## Crystals that contain nickel: net spin moment per atom, density, volume per atom and formation energy

The entries in the table are the net spin moment per atom, density, volume per atom and formation energy of 6 crystals that contain nickel, computed with SCAN+rVV10 in VASP.

```
crystal	structure	net moment per atom (μB)	density (g/cm³)	volume per atom (Å³)	formation energy (eV/atom)
FeCo2Ni	P2/m	1.761	9.0	10.8	-0.076
FeNiPd2	P2/m	1.169	10.3	13.2	-0.082
FeNiPt2	P2/m	1.157	15.9	13.2	-0.283
Hf2FeNiO6	R3	0.600	8.4	11.2	-2.818
Ti2FeNiO6	R3	0.600	5.0	10.1	-2.646
NiO	R-3m	0.000	6.9	8.9	-1.399
```

Of the crystals listed, FeCo2Ni has the largest net spin moment per atom, 1.761 μB, and NiO the smallest, 0.000 μB. On the whole, the net spin moment per atom is larger where the formation energy is higher. NiO and Hf2FeNiO6 go against this trend. NiO has the higher formation energy of the two (-1.399 eV/atom against -2.818 eV/atom), yet its net spin moment per atom, 0.000 μB, is smaller than that of Hf2FeNiO6, 0.600 μB. The 3 crystals that contain oxygen have a mean net spin moment per atom of 0.400 μB, compared with 1.362 μB for the rest.